We tabulate the outward shift of the neighbours and maximum shift of a host atom for 7 point defects in crystals that contain oxygen. Every entry was calculated. The method is PET-OMat-S, and the program is UPET 0.3.1.

| crystal | crystal structure | defect | mean outward shift of neighbours (Å) | max. shift of a host atom (Å) |
|---|---|---|---|---|
| NiAs2O6 | P-31m | Ni-on-As antisite, cell of 27 atoms | 0.02 | 0.041 |
| AlGa3O6 | Cm | Ga-on-Al antisite, cell of 40 atoms | 0.07 | 0.083 |
| Ba3CaRu2O9 | P6_3/mmc | Ru vacancy, cell of 29 atoms | 0.09 | 0.567 |
| Mg2TiO4 | Imma | Mg-on-Ti antisite, cell of 28 atoms | 0.09 | 0.115 |
| Mg7ZnO8 | P2/m | Mg vacancy (site 2 of 5), cell of 31 atoms | 0.12 | 0.139 |
| CrBO3 | R-3c | Cr vacancy, cell of 39 atoms | 0.20 | 0.235 |
| NiSnBi2O6 | R3 | Bi vacancy (site 1 of 2), cell of 29 atoms | 0.32 | 0.934 |

The largest outward shift of the neighbours belongs to the Bi vacancy in NiSnBi2O6, with 0.32 Å. The smallest belongs to the Ni-on-As antisite in NiAs2O6, with 0.02 Å. The outward shift of the neighbours mostly grows with the maximum shift of a host atom. A few crystals may break this pattern. Compare the Ru vacancy in Ba3CaRu2O9 with the Mg vacancy in Mg7ZnO8. The maximum shift of a host atom is larger for the Ru vacancy in Ba3CaRu2O9, at 0.567 Å against 0.139 Å. The outward shift of the neighbours of the Ru vacancy in Ba3CaRu2O9, 0.09 Å, is nevertheless smaller than that of the Mg vacancy in Mg7ZnO8, 0.12 Å.